# Results for films with (010) faces: electron affinity, minimum direct gap and ionisation energy

The table lists 6 films with (010) faces with their electron affinity, minimum direct gap and ionisation energy, all calculated with r2SCAN+D3(BJ) in GPAW. Structural relaxation was done first, with PBE, and the calculations here were run on the resulting structures.

```
crystal	crystal structure	film	electron affinity (eV)	minimum direct gap (eV)	ionisation energy (eV)
Ga2Se3(010)	Cc	18.0 Å	4.1	1.6	5.7
AlGa2As3(010)	Imm2	18.3 Å	4.1	1.5	5.4
AlGaTlP3(010)	Imm2	4.0 Å	3.9	1.6	5.5
Ca2BrF3(010)	–	8 Å, Br at the surface	3.4	2.8	6.3
Cd4Te3Se(010)	Cm	4.6 Å	3.4	2.5	5.9
CaF2(010)	–	8 Å, F at the surface	2.0	6.4	8.4
```

The minimum direct gap ranges from 1.5 eV for AlGa2As3(010) up to 6.4 eV for CaF2(010). Sorting by minimum direct gap roughly sorts by ionisation energy as well, in the same direction.